Young's modulus, minimum optical phonon frequency and Poisson's ratio for a set of crystals of space group Imm2 that contain nitrogen

Here we collect calculated Young's modulus, minimum optical phonon frequency and Poisson's ratio for 19 crystals of space group Imm2 that contain nitrogen. The calculations used PET-OMat-S and were run in UPET.

| crystal | Young's modulus (GPa) | min. optical phonon at Γ (cm⁻¹) | Poisson's ratio |
|---|---|---|---|
| ScGaInN3 | 145 | 114 | 0.323 |
| GaIn2SbN2 | 92 | 77 | 0.319 |
| Ti3MoN2 | 203 | 159 | 0.312 |
| In7As2P3N2 | 81 | 36 | 0.293 |
| In5AsP3N | 83 | 46 | 0.281 |
| Hf3MoN4 | 369 | 114 | 0.269 |
| TaCrN2 | 493 | 239 | 0.267 |
| HfCrN2 | 328 | 92 | 0.265 |
| Ta5NbC3N3 | 405 | 134 | 0.264 |
| Ta5VC3N3 | 401 | 117 | 0.263 |
| VMoN2 | 523 | 288 | 0.256 |
| YScInN3 | 236 | 116 | 0.256 |
| Hf2VCN2 | 370 | 133 | 0.248 |
| Hf2TiCN2 | 388 | 135 | 0.236 |
| HfVN2 | 439 | 228 | 0.225 |
| TaVN2 | 554 | 274 | 0.224 |
| NbVN2 | 535 | 301 | 0.222 |
| B7As2P3N2 | 292 | 69 | 0.213 |
| B5As2N3 | 385 | 185 | 0.175 |

Crystals with a higher minimum optical phonon frequency mostly have a higher Young's modulus as well, though this is a tendency and not a strict rule. Ti3MoN2 and Hf3MoN4 go against this trend. Ti3MoN2 has the higher minimum optical phonon frequency of the two (159 cm⁻¹ against 114 cm⁻¹), yet its Young's modulus (203 GPa) is lower than that of Hf3MoN4 (369 GPa). The same kind of deviation appears when ScGaInN3 is compared with B7As2P3N2. The minimum optical phonon frequency is higher for ScGaInN3 than for B7As2P3N2, at 114 cm⁻¹ and 69 cm⁻¹ respectively, whereas the Young's modulus is lower for ScGaInN3 than for B7As2P3N2, at 145 GPa against 292 GPa. NbVN2 has the highest minimum optical phonon frequency in the table (301 cm⁻¹), and In7As2P3N2 the lowest (36 cm⁻¹). The 3 crystals that contain phosphorus have a mean minimum optical phonon frequency of 50 cm⁻¹, compared with 169 cm⁻¹ for the others.